### Single layers: work function, maximum atomic spin moment and density of states near the Fermi level

For 10 single layers we calculated the work function, maximum atomic spin moment and density of states near the Fermi level with r2SCAN, running VASP 6.6.1, and the results are summarised below. Relaxation of the structures had been done with PBEsol ahead of these runs.

| crystal | work function (eV) | max. spin moment of an atom (μB) | DOS within 0.2 eV of the Fermi level (states/eV per atom) |
|---|---|---|---|
| MnFeP2O6 | 5.9 | 4.498 | 0.5 |
| VSnSe2S2 | 5.9 | 1.249 | 0.3 |
| TaCrS4 | 5.9 | 2.802 | 0.2 |
| Mo3Se2S4 | 5.4 | 1.122 | 0.2 |
| CrTe2 | 5.4 | 2.986 | 0.4 |
| MnFeP2S6 | 5.3 | 4.306 | 0.4 |
| TaCrSe4 | 5.2 | 2.880 | 0.2 |
| FeBr2 | 5.2 | 3.566 | 0.8 |
| MnFeP2Se6 | 5.1 | 4.280 | 0.5 |
| TaCrTe4 | 4.6 | 3.000 | 0.2 |

- At the top end, MnFeP2O6 reaches a maximum atomic spin moment of 4.498 μB, and at the bottom end Mo3Se2S4 has 1.122 μB.
- Crystals with a higher density of states near the Fermi level tend to have a larger maximum atomic spin moment as well.
- One exception is VSnSe2S2, whose density of states near the Fermi level of 0.3 states/eV per atom is higher than the 0.2 states/eV per atom of TaCrTe4, whilst its maximum atomic spin moment, 1.249 μB, is smaller than 3.000 μB.
- The tendency also fails for FeBr2 and MnFeP2S6, where FeBr2 has the higher density of states near the Fermi level, at 0.8 states/eV per atom against 0.4 states/eV per atom, while its maximum atomic spin moment of 3.566 μB is smaller than the 4.306 μB of MnFeP2S6.